## Table of distance to the site's neighbours and change in volume per atom for point defects in crystals that contain platinum

Each row is one of 8 point defects in crystals that contain platinum. The columns give the distance to the site's neighbours and change in volume per atom. These were calculated in UPET with PET-OMat-S.

```
crystal     crystal structure                      defect  mean distance to neighbours (Å)  change in volume (%)
Ga3Pt2                  P-3m1                    16.7% Sn                           2.9848                  4.53
PtBi2                    P31m                    16.7% Pb                           2.8313                 -0.21
Nb2FePtSn2              I-42d   P-doped, cell of 24 atoms                           2.8053                 -2.16
Pt                        fcc                    6.25% Ni                           2.7629                 -1.66
PtSi                     Pnma                      25% Ge                           2.6856                  2.51
Pt2SiGe                Pmc2_1  Ga-doped, cell of 32 atoms                           2.7360                  0.36
Rb2PtS2                  Immm                      25% Au                           2.5367                  1.79
VPt3               Cu3Au type                    12.5% Ti                           2.7770                  0.37
```

In this table, the change in volume per atom does not follow the distance to the site's neighbours in any clear way. The largest value of the change in volume per atom is 4.53 %, for Ga3Pt2 with 16.7% Sn. The smallest is -2.16 %, for P-doped Nb2FePtSn2.